Below are the ionisation energy and mean nearest-neighbour distance of 7 films that contain lanthanum. They come from r2SCAN calculations in VASP.

```
crystal        crystal structure    film  ionisation energy (eV)  mean nearest-neighbour distance (Å)
LaCl3(0001)               P6_3/m   8.7 Å                     7.5                                 2.81
LaVO4(110)              I4_1/amd   5.3 Å                     7.4                                 1.82
LaNbO4(001)               I4_1/a   5.9 Å                     7.0                                 1.94
LaSeF(11-20)            P6_3/mmc   4.2 Å                     6.2                                 2.54
LaAs(001)              rock salt  12.4 Å                     3.8                                 3.03
LaSO(110)                   Cmce  10.9 Å                     3.8                                 2.22
LaCuO2(11-20)               R-3m   7.6 Å                     3.7                                 1.92
```

For ionisation energy, LaCl3(0001) stands at the top with 7.5 eV. LaCuO2(11-20) stands at the bottom with 3.7 eV. Mean nearest-neighbour distance and ionisation energy vary without a clear pattern across the table. With similar mean nearest-neighbour distances of 1.94 Å and 1.92 Å, LaNbO4(001) and LaCuO2(11-20) still differ in ionisation energy, at 7.0 eV and 3.7 eV.